### Computed minimum direct gap, formation energy, density and volume per atom of crystals that contain sulfur

This table holds the minimum direct gap, formation energy, density and volume per atom that I calculated for 13 crystals that contain sulfur. The calculations were done with r2SCAN in the unnamed code.

\begin{tabular}{lrrrrr}
\hline
crystal & structure & minimum direct gap (eV) & formation energy (eV/atom) & density (g/cm³) & volume per atom (Å³) \\
\hline
MgS & P6\_3mc & 4.14 & -1.6660 & 2.06 & 22.690 \\
Zn2SeS & Pmn2\_1 & 2.15 & -0.9094 & 4.75 & 21.118 \\
Zn4TeSe2S & I-42m & 1.88 & -0.7929 & 5.18 & 23.223 \\
HgGeS & P3m1 & 1.68 & -0.1396 & 6.40 & 26.405 \\
SnSO5 & Pnma & 1.53 & -1.4047 & 3.63 & 15.079 \\
ZrS2 & Pca2\_1 & 1.46 & -1.7310 & 4.25 & 20.230 \\
Cd2PbSe2S & I-4m2 & 1.45 & -0.6369 & 5.58 & 30.869 \\
Ba2H3S6N & P-62m & 0.93 & -0.7605 & 3.06 & 21.857 \\
ZnCd2Hg2S5 & Cm & 0.86 & -0.6099 & 5.81 & 24.325 \\
InAuS3 & C2/c & 0.79 & -0.3522 & 6.09 & 22.230 \\
MgHg4S5 & I-4m2 & 0.38 & -0.5113 & 6.47 & 25.316 \\
MgHg5S6 & Cm & 0.37 & -0.4615 & 6.63 & 25.466 \\
CdHg2SeS2 & Cmc2\_1 & 0.27 & -0.4155 & 6.75 & 26.941 \\
\hline
\end{tabular}

I find the largest volume per atom for Cd2PbSe2S (30.869 Å³) and the smallest for SnSO5 (15.079 Å³). The volume per atom and the density tend to rise together: a larger volume per atom usually comes with a higher density. Cd2PbSe2S and MgHg4S5 are an exception. Cd2PbSe2S has the larger volume per atom (30.869 Å³ against 25.316 Å³). Yet its density is lower, at 5.58 g/cm³ against 6.47 g/cm³. Another exception concerns MgS and Zn2SeS: MgS has the larger volume per atom (22.690 Å³ against 21.118 Å³), yet its density is lower than that of Zn2SeS (2.06 g/cm³ against 4.75 g/cm³). For every crystal the density follows from two numbers: the mean atomic mass in u and the volume per atom in Å³. Their quotient, multiplied by 1.6605, is the density in g/cm³. For the 3 crystals that contain cadmium, the volume per atom averages 27.378 Å³. For all other crystals in the table it averages 22.361 Å³.